The table below lists the density of states near the Fermi level and substitution energy of 13 zinc-doped crystals, as calculated with PBE in VASP 6.6.1.

| crystal | crystal structure | defect | DOS within 0.4 eV of the Fermi level (states/eV per atom) | substitution energy (eV) |
|---|---|---|---|---|
| Zr10Al3Sb3 | P-62m | Zn-doped, cell of 32 atoms | 0.7 | 0.603 |
| Co3Cu3Se2S4 | P3m1 | Zn-doped, cell of 36 atoms | 0.7 | -0.229 |
| Li4La2InTl | R-3m | Zn-doped, cell of 32 atoms | 0.5 | 1.129 |
| LiPt2Sn | P6_3/mmc | Zn-doped, cell of 32 atoms | 0.4 | 0.516 |
| AlCo | P4/mmm | Zn-doped, −0.5% biaxial strain in the (001) plane, cell of 32 atoms | 0.4 | 1.087 |
| LiGa2Ru | Heusler | Zn-doped, cell of 32 atoms | 0.4 | 1.200 |
| Ni3PtSi2Ge2 | Amm2 | Zn-doped, cell of 32 atoms | 0.4 | 1.768 |
| LiMgHgPd | F-43m | Zn-doped, cell of 32 atoms | 0.3 | -0.152 |
| Li9Al4 | C2/m | Zn-doped, cell of 26 atoms | 0.3 | 0.116 |
| AlAg6Bi | Pmm2 | Zn-doped, cell of 32 atoms | 0.3 | 0.137 |
| PdSi | Pnma | Zn-doped, cell of 32 atoms | 0.3 | -0.229 |
| ScAlAs2 | R-3m | Zn-doped, cell of 28 atoms | 0.2 | 0.662 |
| AlGaPN | Pmm2 | Zn-doped, cell of 32 atoms | 0.1 | 0.564 |

For these crystals, knowing the density of states near the Fermi level tells us little about the substitution energy.